Below are 15 crystals of space group Pm-3 with their Young's modulus, lattice parameter a, Poisson's ratio and transverse speed of sound. Each value was calculated in SevenNet 0.13.0 with SevenNet-l3i5.

```
crystal  Young's modulus (GPa)  a (Å)  Poisson's ratio  transverse speed of sound (km/s)
Nb6InSn                 117.02   5.34            0.379                             2.218
Ta6InSn                 113.18   5.33            0.392                             1.678
Ta6HgSn                 100.00   5.32            0.410                             1.514
Ta6SnSb                 149.07   5.32            0.363                             1.931
Ti6InSn                  72.23   5.24            0.398                             2.075
Ta6FeNi                 180.27   5.12            0.359                             2.114
AlInMo6                 192.75   5.05            0.373                             2.751
AlW6Si                  212.34   5.01            0.356                             2.261
FeNiW6                  232.56   4.95            0.331                             2.288
V6AlIn                   73.86   4.92            0.412                             2.046
V6AlAs                  125.36   4.79            0.372                             2.719
V6NiGe                  119.44   4.72            0.391                             2.497
Cr6FeNi                 186.61   4.51            0.368                             2.975
Mn6AlSi                 263.19   4.49            0.271                             3.835
Mn6FeNi                 224.64   4.49            0.326                             3.222
```

The table shows a trend. Where the Young's modulus is higher, the Poisson's ratio is mostly lower. One exception is AlInMo6. It has a higher Young's modulus than Ta6SnSb (192.75 GPa against 149.07 GPa), but its Poisson's ratio is higher (0.373 against 0.363). The 5 crystals that contain tin have a mean Young's modulus of 110.30 GPa. The others have a mean of 181.10 GPa. The highest Young's modulus belongs to Mn6AlSi (263.19 GPa). The lowest Young's modulus belongs to Ti6InSn (72.23 GPa).